Crystals of space group C2/m that contain nitrogen compared by density, band gap and mean nearest-neighbour distance

The following table gathers the density, band gap and mean nearest-neighbour distance of 11 crystals of space group C2/m that contain nitrogen. All values come from calculations with r2SCAN+rVV10, carried out in VASP.

```
crystal,density (g/cm³),band gap (eV),mean nearest-neighbour distance (Å)
ZrHf5N6,12.8,0.0,2.241
ZrMo5N6,8.7,0.0,2.134
ZrTi5N6,5.8,0.0,2.116
WMo3N2,11.5,0.0,2.111
TaMo3N2,11.2,0.0,2.107
InBN2,5.8,0.4,1.620
B2PN,2.2,0.8,1.558
GaBN2,4.0,2.8,1.540
AlBN2,2.5,3.5,1.531
GaB2N3,3.5,2.6,1.493
AlB2N3,2.4,3.4,1.487
```

In most cases, a crystal with a higher density has a smaller band gap, though this should be read as a tendency rather than a strict rule. GaBN2 is one case that doesn't fit. Its density of 4.0 g/cm³ is higher than the 2.2 g/cm³ of B2PN. Its band gap of 2.8 eV is larger than the 0.8 eV of B2PN. In the series AlBN2 2.5 g/cm³, GaBN2 4.0 g/cm³, InBN2 5.8 g/cm³, only one element changes, moving down a group of the periodic table, and the density rises at every step.